### Table of formation energy, mean nearest-neighbour distance, band gap and density for crystals of space group I-42m that contain antimony

Below are the formation energy, mean nearest-neighbour distance, band gap and density of 6 crystals of space group I-42m that contain antimony. They were calculated, not measured. The method was PBE, and the program was VASP.

| crystal | formation energy (eV/atom) | mean nearest-neighbour distance (Å) | band gap (eV) | density (g/cm³) |
|---|---|---|---|---|
| KAg2SbS4 | −0.38 | 2.54 | 0.546 | 3.941 |
| Ga4Sb3As | −0.19 | 2.58 | 0.000 | 5.264 |
| Al4BiSb2As | −0.16 | 2.60 | 0.644 | 4.533 |
| In4SbAsP2 | −0.18 | 2.64 | 0.000 | 5.040 |
| InTl2SbS4 | −0.23 | 2.69 | 0.919 | 5.313 |
| La4Cu2AgHgSb8 | −0.70 | 3.03 | 0.000 | 7.728 |

The mean nearest-neighbour distance and the density tend to rise together. This holds for most, though not necessarily all, entries. Al4BiSb2As and Ga4Sb3As go against this tendency. Al4BiSb2As has the larger mean nearest-neighbour distance, 2.60 Å against 2.58 Å. Yet its density is lower, 4.533 g/cm³ against 5.264 g/cm³. The mean nearest-neighbour distance ranges from 2.54 Å for KAg2SbS4 to 3.03 Å for La4Cu2AgHgSb8.